The effective electron mass and effective hole mass of 6 sheets that contain indium were calculated with GPAW at the LDA level and are collected in the table. Before the calculations, the structures were relaxed using PBE+D3(BJ).

| crystal | form | electron mass (mₑ) | hole mass (mₑ) |
|---|---|---|---|
| GaIn5Te2Se4 | 2 layers | 0.136 | 1.3 |
| Ga3InSe4 | 2 layers | 0.135 | 1.8 |
| GaInS2 | 3 layers | 0.195 | 2.7 |
| GaInSe2 | single layer | 0.150 | 3.4 |
| InSe | 3 layers | 0.136 | 1.4 |
| InSbTe2Se | single layer | 0.292 | 0.2 |

The effective hole mass ranges from 0.2 mₑ for InSbTe2Se to 3.4 mₑ for GaInSe2. In this table there is no clear relation between effective electron mass and effective hole mass.